For 7 crystals of space group P4mm, density, minimum optical phonon frequency and effective electron mass were calculated with r2SCAN, using the unnamed plane-wave code. The results are tabulated below.

\begin{tabular}{lrrr}
\hline
crystal & density (g/cm³) & min. optical phonon at Γ (cm⁻¹) & electron mass (mₑ) \\
\hline
Sr2Li2SeSF2 & 3.8 & 88.87 & 0.5 \\
BaSrCu2S2F2 & 5.3 & 57.50 & 0.5 \\
La2AsClF2 & 5.8 & 71.29 & 0.3 \\
La2SbClF2 & 5.9 & 59.43 & 0.2 \\
La2BiClF2 & 6.8 & 53.34 & 0.3 \\
Sr2Au2SeSF2 & 7.7 & -104.14 & 0.3 \\
SrHf2PbO6 & 8.8 & -78.08 & 0.5 \\
\hline
\end{tabular}

Of all entries, Sr2Li2SeSF2 shows the highest minimum optical phonon frequency (88.87 cm⁻¹) and Sr2Au2SeSF2 the lowest (-104.14 cm⁻¹). In most pairs of crystals, the one with the higher density has the lower minimum optical phonon frequency.

La2AsClF2 and BaSrCu2S2F2 go against this tendency. La2AsClF2 has the higher density (5.8 g/cm³ against 5.3 g/cm³), yet its minimum optical phonon frequency is higher: 71.29 cm⁻¹ against 57.50 cm⁻¹. Averaged over the 3 crystals that contain lanthanum, minimum optical phonon frequency is 61.35 cm⁻¹. Over the remaining crystals it is -8.96 cm⁻¹. Phonon table: any negative frequency listed is an imaginary one and shows that this form of the structure is not stable. Calculations of this kind leave open whether each crystal can be made. Some of them exist only on paper.